Listed here are 17 crystals that contain tellurium together with their transverse speed of sound, Young's modulus and minimum optical phonon frequency, which were obtained from PET-OMat-S calculations in UPET 0.3.1.

```
crystal,transverse speed of sound (km/s),Young's modulus (GPa),min. optical phonon at Γ (cm⁻¹)
InAuTeSe (R3m),1.2,24.96,25.1
CdSnTeSe (P3m1),1.3,22.22,39.9
HfPdTe4 (P-3m1),1.3,32.52,16.8
MnHgTe2 (R3m),1.4,33.43,27.4
BiSb3Te3Se3 (Cm),1.5,32.69,38.4
MgZn2Hg3Te6 (P3m1),1.5,38.86,16.2
ZnCd3Te2Se2 (P3m1),1.7,42.24,28.2
AlGaAg2Te4 (Pc),1.7,42.54,27.6
Mg2Cd2Te3S (Pmm2),1.8,37.16,34.3
Pb5TeS4 (R-3m),1.8,63.92,19.1
Mg3TeSeS (Imm2),2.2,41.73,55.3
Ge5TeSe4 (C2/m),2.4,77.25,-102.9
Ta2GeTe (Imm2),2.4,170.61,98.5
Cu2GeTeS2 (Imm2),2.4,78.19,65.3
Sc4Te (P-42_1c),2.8,78.56,65.5
Sr2MnTeO6 (C2/m),2.9,125.08,66.1
MoTe2O9 (P4/mmm),5.1,303.31,-326.8
```

With 303.31 GPa, MoTe2O9 shows the highest Young's modulus in the table, while the lowest Young's modulus, 22.22 GPa, belongs to CdSnTeSe. Crystals with a higher transverse speed of sound tend to have a higher Young's modulus as well. Compared with ZnCd3Te2Se2, Mg2Cd2Te3S has a higher transverse speed of sound (1.8 km/s vs. 1.7 km/s) and still a lower Young's modulus (37.16 GPa vs. 42.24 GPa), contrary to the trend. A further counterexample is given by Mg3TeSeS relative to AlGaAg2Te4. Here the higher transverse speed of sound belongs to Mg3TeSeS (2.2 km/s vs. 1.7 km/s), and yet Mg3TeSeS has a lower Young's modulus, 41.73 GPa as opposed to 42.54 GPa.

In the table of phonon frequencies, imaginary modes are listed as negative values. Their presence shows that the structure, as given, is not stable. From calculations of this kind alone, it is not clear that all of these crystals can be made, and some exist only on paper.